**Ionisation energy, electron affinity and mean nearest-neighbour distance for a set of sheets that contain sulfur**

The table below lists 14 sheets that contain sulfur with their ionisation energy, electron affinity and mean nearest-neighbour distance, all calculated with rev-vdW-DF2 in CP2K.

```
crystal                      form  ionisation energy (eV)  electron affinity (eV)  mean nearest-neighbour distance (Å)
PbS                  single layer                   4.572                     2.8                                2.715
SnS                  single layer                   4.762                     3.1                                2.618
W2Te3S               single layer                   4.779                     3.7                                2.580
MoS2                     3 layers                   5.377                     4.3                                2.413
WS2         turned 180°, S over W                   5.460                     4.0                                2.418
Pt3Se4S2             single layer                   5.797                     4.4                                2.472
CoSBr                single layer                   5.880                     5.9                                2.300
Hf2TiSe3S3           single layer                   5.988                     5.5                                2.518
ZrSeS                    2 layers                   6.020                     5.4                                2.615
ZrS3                 single layer                   6.036                     4.9                                2.348
HfS3                 single layer                   6.188                     5.0                                2.346
PtSnS4                   2 layers                   6.365                     5.1                                2.448
InS                  single layer                   6.675                     5.0                                2.554
HfSnS4               single layer                   6.763                     6.6                                2.564
```

For the electron affinity, the range runs from 2.8 eV for PbS up to 6.6 eV for HfSnS4. On the whole, the ionisation energy goes up with the electron affinity: where the electron affinity is larger, the ionisation energy is mostly higher too. One exception is CoSBr compared with InS: CoSBr has the larger electron affinity of the two (5.9 eV against 5.0 eV), yet its ionisation energy is lower (5.880 eV against 6.675 eV). A further exception shows up for Hf2TiSe3S3 and HfS3. With 5.5 eV against 5.0 eV, Hf2TiSe3S3 has the larger electron affinity of the two, while its ionisation energy (5.988 eV) is lower than that of HfS3 (6.188 eV). On average, the electron affinity is 5.7 eV for the 3 crystals that contain hafnium and 4.4 eV for all others.